The band gap and net spin moment per atom of 11 crystals that contain lithium were computed with the unnamed plane-wave code, using HSE06, and are shown in the following table. Structural relaxation was done beforehand, with PBEsol. Calculations of this kind do not show whether all of these crystals can be made, and some of them exist only on paper.

| crystal | structure | band gap (eV) | net moment per atom (μB) |
|---|---|---|---|
| LiGdSe2 | R-3m | 1.8 | 1.75 |
| LiMn2O3 | C2/c | 0.0 | 1.50 |
| LiDySe2 | R-3m | 0.0 | 1.25 |
| LiCrSO | P3m1 | 2.4 | 0.75 |
| Li2MnN2 | P-3m1 | 2.2 | 0.60 |
| LiVF3 | P6_3/mmc | 2.5 | 0.60 |
| Li12Mn4SO11 | Amm2 | 1.5 | 0.57 |
| NaLiCr2F8 | Immm | 5.1 | 0.50 |
| Li2CoCl4 | Cmmm | 3.9 | 0.43 |
| LiMn2FeO6 | R3 | 3.2 | 0.10 |
| LiVI2F | P2/m | 2.9 | 0.00 |

The mean band gap is 3.5 eV for the 3 crystals that contain fluorine and 1.9 eV for all others. In most cases, the crystals with a larger band gap are those with a smaller net spin moment per atom. Compare LiCrSO with Li12Mn4SO11. The band gap of LiCrSO is larger (2.4 eV against 1.5 eV), while its net spin moment per atom is larger (0.75 μB against 0.57 μB), contrary to the tendency. NaLiCr2F8 and LiVI2F form a further exception. Of the two, NaLiCr2F8 has the larger band gap, 5.1 eV versus 2.9 eV for LiVI2F. Its net spin moment per atom, however, is larger: 0.50 μB for NaLiCr2F8 and 0.00 μB for LiVI2F.